**Crystals that contain tungsten: density of states near the Fermi level and volume per atom**

This table gives calculated density of states near the Fermi level and volume per atom of 15 crystals that contain tungsten. The calculations were done with PBE+D3(BJ) in GPAW. The mean atomic mass needs no calculation, since it follows from each formula.

```
crystal    structure  mean atomic mass (u)  DOS within 0.2 eV of the Fermi level (states/eV per atom)  volume per atom (Å³)
TaWTe2Se2       P3m1                 129.7                                                      0.544                 22.49
NbWTe2Se2       P3m1                 115.0                                                      0.576                 22.45
WGe2          I4/mmm                 109.7                                                      0.277                 14.95
WSnSe4         P-6m2                 103.1                                                      0.287                 22.25
PtWS4          P-6m2                  84.5                                                      0.532                 18.04
RuWAs2Cl2      P-6m2                  84.3                                                      0.481                 17.90
VWSe3S          P3m1                  84.0                                                      0.219                 18.88
WPCl           P-6m2                  83.4                                                      0.640                 16.88
ReWS4             Cm                  83.0                                                      0.430                 17.14
Ta2WS6            Cm                  82.0                                                      0.532                 18.14
W2SnS6          P3m1                  75.4                                                      0.067                 18.75
IrWO4          P-6m2                  73.3                                                      0.950                 11.85
NbWMoS6           P1                  62.8                                                      0.359                 17.44
WMoS2O2        P-6m2                  62.7                                                      0.115                 14.30
VWO4           P-6m2                  49.8                                                      0.305                 11.03
```

In general, the volume per atom increases with the mean atomic mass, though not in every case. The trend does not always hold. WGe2 has a higher mean atomic mass than W2SnS6 (109.7 u against 75.4 u), yet its volume per atom is smaller: 14.95 Å³ compared with 18.75 Å³. Crystals that contain oxygen, 3 in number, average 12.39 Å³ in volume per atom, compared with 18.78 Å³ for the rest.